Listed below are the formation energy and lattice parameter a of 6 crystals of space group Im-3m that contain silver, as calculated with PBE in Quantum ESPRESSO.

| crystal | formation energy (eV/atom) | a (Å) |
|---|---|---|
| La3ScAg4 | -0.22 | 7.49 |
| Mg3ScAg4 | -0.22 | 6.74 |
| Al12AgAu3 | -0.08 | 8.11 |
| ScCd3Ag4 | -0.07 | 6.80 |
| ScZn3Ag4 | -0.04 | 6.52 |
| Al12Ag3Au | 0.00 | 8.14 |

Knowing the formation energy of a crystal here says little about its lattice parameter a.